## Crystals of space group C2/m that contain nitrogen: density and volume per atom

Calculations with r2SCAN in VASP gave the density and volume per atom of 18 crystals of space group C2/m that contain nitrogen, which are listed in the table.

```
crystal	density (g/cm³)	volume per atom (Å³)
HfW3N4	15.514	10.5
Ta4Ru2N3	13.996	12.8
Hf5NbN6	12.995	11.4
Hf5TiC2N4	12.284	11.5
W3Mo5N8	11.784	10.1
ZrHf3Ti2N6	10.116	11.0
Mg2TaN3	7.242	10.4
Zr6CN5	7.113	12.2
YSc2In3N6	6.662	12.6
ScIn2BN4	6.434	11.0
Y3InN4	6.400	14.2
CdHg2C3N6	6.305	13.9
YGaN2	6.218	12.5
Sc2AlIn2N5	6.087	11.4
ZrTi6N7	5.693	9.9
YSc6InN8	5.042	12.1
YScAl2N4	4.728	10.7
YCN	4.488	14.2
```

No clear connection between the volume per atom and the density appeared in these data. The density of each crystal equals its mean atomic mass divided by its volume per atom. Masses were taken in u and volumes in Å³, and the factor 1.6605 converted the result to g/cm³. A close match in volume per atom (10.5 Å³ for HfW3N4, 10.4 Å³ for Mg2TaN3) did not carry over to the density, which was 15.514 g/cm³ and 7.242 g/cm³ respectively.